Summary of change in volume per atom and distance to the site's neighbours for point defects in crystals that contain silicon

For 11 point defects in crystals that contain silicon we calculated the change in volume per atom and distance to the site's neighbours with PET-OMat-S, running UPET, and the results are summarised below.

```
crystal       crystal structure                                                               defect  change in volume (%)  mean distance to neighbours (Å)
Sc5Si3                 P6_3/mcm                                           Mn-doped, cell of 32 atoms                  -0.9                             3.21
Si3N4                    P6_3/m                                                              4.17% O                   0.0                             1.81
TiNiSi2                    Pmmm                                           Fe-doped, cell of 32 atoms                   0.0                             2.60
SiGe                       Pmma  Co-doped, −1.2% biaxial strain in the (100) plane, cell of 32 atoms                   0.2                             2.26
NiSi                      P2_13                                                             6.25% Ga                   0.6                             2.49
ZrSiO4                   I4_1/a                                           Ge-doped, cell of 48 atoms                   0.9                             1.77
Si7Ge                        Cm                                                             3.57% Al                   1.1                             2.45
SrAlSi                    P-6m2                                           Ga-doped, cell of 24 atoms                   1.1                             2.47
Zn2Cd2SiGeS8               C2/m                                           Sb-doped, cell of 56 atoms                   1.3                             2.69
Ta3Si                     Pm-3n                                                             12.5% Bi                   2.1                             2.98
TaSi2                    P6_222                                                             16.7% Ga                   2.1                             2.89
```

In this table there is no clear relation between distance to the site's neighbours and change in volume per atom.